Calculated band gap and effective electron mass of crystals that contain indium

For 10 crystals that contain indium we have calculated the band gap and effective electron mass with PBEsol, using VASP 6.6.1, and the results are collected in the following table. The mean atomic mass in the table is not a result of the calculations. It follows directly from the formula.

```
crystal       structure  mean atomic mass (u)  band gap (eV)  electron mass (mₑ)
Li2ScInO4         I-4m2                  29.7            3.0               0.423
Mg3GaInO6           R3m                  32.1            2.1               0.288
AlInO3             R-3c                  38.0            2.1               0.277
Ga3InS6              P1                  51.6            1.8               0.218
YAl2Ga2InN6          Cm                  40.1            1.6               0.350
Al2InAs3           C222                  65.6            1.0               0.081
Y2Sc3Al3InN9       P31m                  35.3            1.0               0.368
AlGa2In2N5         R-3m                  46.6            0.9               0.259
InAsF4             Cmmm                  44.3            0.8               0.603
Al2In3As5          Imm2                  77.3            0.4               0.035
```

Crystals with a larger effective electron mass tend to have a lower mean atomic mass, though the rule is not without exceptions. Compare InAsF4 with Mg3GaInO6. The effective electron mass is 0.603 mₑ for InAsF4 and 0.288 mₑ for Mg3GaInO6, so that of InAsF4 is larger. Even so, the mean atomic mass of InAsF4, 44.3 u, is higher than that of Mg3GaInO6, 32.1 u. Taking the 6 crystals that contain aluminium on their own, we find a mean effective electron mass of 0.228 mₑ. For the remaining crystals the mean is 0.383 mₑ.